# Point defects in crystals that contain aluminium: density of states near the Fermi level and distance to the site's neighbours

Below are the density of states near the Fermi level and distance to the site's neighbours of 17 point defects in crystals that contain aluminium. All values come from PBEsol calculations run in VASP.

```
crystal     crystal structure                                                               defect  DOS within 0.4 eV of the Fermi level (states/eV per atom)  mean distance to neighbours (Å)
Al4RuMo                  Cmmm                                           Cd-doped, cell of 36 atoms                                                       0.82                            2.906
AlNiCuMo                 P4mm                                                               25% Ag                                                       0.58                            2.724
TiAl3NiPt                Amm2                                                               25% Mg                                                       0.52                            2.747
LaMg2Al3               P6/mmm                                           Zn-doped, cell of 36 atoms                                                       0.48                            2.742
Al2Pt            antifluorite                                           Pd-doped, cell of 24 atoms                                                       0.39                            2.558
Mg2Al5                 I4/mmm                                           Hg-doped, cell of 35 atoms                                                       0.38                            2.971
Al5Ni2                 I4/mmm                                                                4% Zn                                                       0.36                            2.548
TiAl6Mo                P4/mmm  Sc-doped, −1.2% biaxial strain in the (001) plane, cell of 32 atoms                                                       0.34                            2.796
TiTaAlC                 P-3m1                                                               25% Nb                                                       0.33                            2.175
TiAl6W                   C2/m                                           Hf-doped, cell of 48 atoms                                                       0.31                            2.814
Al4Ag3                 I4/mmm                                           Cd-doped, cell of 35 atoms                                                       0.31                            2.874
AlAg                       Pm                                           Ga-doped, cell of 32 atoms                                                       0.31                            2.848
TiTaAl6                P4/mmm                                           Si-doped, cell of 32 atoms                                                       0.28                            2.795
Al2Cu                   P-3m1                                           Ga-doped, cell of 27 atoms                                                       0.26                            2.765
AlCu                     C2/m                                                               20% Zn                                                       0.24                            2.628
Al10WMo                  P312                                           Sn-doped, cell of 36 atoms                                                       0.20                            2.843
AlGa3As2N2               P3m1                                           Se-doped, cell of 32 atoms                                                       0.13                            2.448
```

The distance to the site's neighbours is largest for Hg-doped Mg2Al5 (2.971 Å) and smallest for TiTaAlC with 25% Nb (2.175 Å). Within this table, the density of states near the Fermi level does not follow the distance to the site's neighbours in any clear way.